# Table of cohesive energies for crystals of two elements

The cohesive energies given here for 10 crystals of two elements are results of PBE calculations carried out with the unnamed plane-wave code. The mean atomic mass column follows directly from the formula, not from the calculations.

```
crystal,structure,mean atomic mass (u),cohesive energy (eV/atom)
MoP,P-6m2,63.46,5.6
SnSb,Fm-3m,120.23,2.9
TiS2,Fd-3m,37.33,5.1
ZrAu2,I4/mmm,161.72,4.7
TiS2,P-3m1,37.33,5.1
AlPd,CsCl type,66.70,4.4
LuN,rock salt,94.49,6.5
TaSe2,P-3m1,112.96,5.3
TaP,I4_1md,105.96,6.8
AlIr,CsCl type,109.60,6.3
```

Sorting by the cohesive energy does not bring the mean atomic mass into any recognisable order. TaP has the highest cohesive energy of the table, 6.8 eV/atom, and SnSb the lowest, 2.9 eV/atom.